Results for iridium vacancies in crystals that contain oxygen: defect formation energy and maximum shift of a host atom

For each of 6 iridium vacancies in crystals that contain oxygen, the workflow calculated the defect formation energy and maximum shift of a host atom with r2SCAN, using VASP 6.6.1. The results are collected in the following table.

```
crystal   crystal structure                                      defect  defect formation energy (eV)  max. shift of a host atom (Å)
IrO2                      –         Ir vacancy, sheet, cell of 35 atoms                         -0.97                          0.369
Ba2IrO4              I4/mmm                Ir vacancy, cell of 34 atoms                          1.37                          0.362
TiIr2WO8               Cmm2  Ir vacancy (site 2 of 2), cell of 23 atoms                          0.81                          0.315
Ir2RuWO8               Cmm2  Ir vacancy (site 2 of 2), cell of 23 atoms                          1.21                          0.270
IrRuO4              P-42_1m                Ir vacancy, cell of 23 atoms                          3.42                          0.234
TiIrO4              P-42_1m                Ir vacancy, cell of 23 atoms                          4.40                          0.194
```

- In general, a higher defect formation energy goes along with a smaller maximum shift of a host atom in these crystals, with some exceptions.
- The comparison between the Ir vacancy in Ba2IrO4 and the Ir vacancy in TiIr2WO8 departs from this pattern, since the Ir vacancy in Ba2IrO4 has the higher defect formation energy, 1.37 eV against 0.81 eV, while its maximum shift of a host atom is larger, 0.362 Å against 0.315 Å.
- Of the crystals in the table, the Ir vacancy in IrO2 has the largest maximum shift of a host atom, at 0.369 Å, and the Ir vacancy in TiIrO4 the smallest maximum shift of a host atom, at 0.194 Å.

Here the defects carry no charge, and their energies are stated relative to exchanging atoms with the pure elements.